A table of maximum gap near the Fermi level and maximum shift of a host atom for point defects in crystals that contain nitrogen

This table summarizes maximum gap near the Fermi level and maximum shift of a host atom of 8 point defects in crystals that contain nitrogen, as computed at the r2SCAN level with VASP.

| crystal | crystal structure | defect | max. gap near the Fermi level (eV) | max. shift of a host atom (Å) |
|---|---|---|---|---|
| Li14P2N6O3 | P-3 | O interstitial, cell of 26 atoms | 4.499 | 0.607 |
| Ge2SiN4 | P2_1/m | Si-on-Ge antisite (site 2 of 2), cell of 28 atoms | 3.474 | 0.090 |
| LiH2N | I-4 | H vacancy (site 2 of 2), cell of 31 atoms | 1.883 | 1.126 |
| Sc2AlInN4 | P2/m | Sc-on-In antisite, cell of 32 atoms | 1.576 | 0.050 |
| YScIn2N4 | Pmm2 | N vacancy (site 3 of 4), cell of 31 atoms | 1.473 | 0.164 |
| Si2GeN4 | P1 | N vacancy (site 6 of 16), cell of 27 atoms | 1.124 | 0.212 |
| YN | rock salt | Li interstitial, cell of 33 atoms | 0.622 | 0.197 |
| YScAlN3 | Cm | Y vacancy (site 2 of 2), cell of 23 atoms | 0.522 | 0.177 |

Within this table, maximum gap near the Fermi level gives little indication of maximum shift of a host atom. Crystals that contain yttrium (3 in total) have a mean maximum gap near the Fermi level of 0.872 eV, against 2.511 eV for the others.